For 10 single layers that contain chlorine, the table gives maximum atomic spin moment and ionisation energy. The values come from HSE06 calculations that I run in VASP 6.6.1. Before these calculations, PBEsol serves to relax the crystal structures.

| crystal | max. spin moment of an atom (μB) | ionisation energy (eV) |
|---|---|---|
| NiCl2 | 1.62 | 7.971 |
| CdNi2Cl6 | 1.63 | 8.203 |
| NiCl2O8 | 1.76 | 9.944 |
| VCl3 | 1.90 | 7.878 |
| CoCl2 | 2.65 | 7.821 |
| CrCl3 | 2.99 | 8.385 |
| VCrCl6 | 3.00 | 7.825 |
| MnNi2Cl6 | 4.54 | 7.586 |
| MnCdCl4 | 4.56 | 7.827 |
| MnCl2 | 4.56 | 7.609 |

As a rule, though not a strict one, a crystal with a higher ionisation energy has a smaller maximum atomic spin moment. Compare NiCl2O8 with NiCl2. The ionisation energy is 9.944 eV for NiCl2O8 and 7.971 eV for NiCl2. The maximum atomic spin moment is 1.76 μB and 1.62 μB. So NiCl2O8 has the higher ionisation energy and yet the larger maximum atomic spin moment. Another exception comes from CrCl3 and VCl3. The ionisation energy of CrCl3 is higher, at 8.385 eV compared with 7.878 eV for VCl3, but CrCl3 still shows a maximum atomic spin moment of 2.99 μB, which is larger than the 1.90 μB of VCl3. Compare CoCl2 and MnCdCl4. Their ionisation energy is nearly equal, 7.821 eV against 7.827 eV, yet the maximum atomic spin moment is 2.65 μB for the one and 4.56 μB for the other.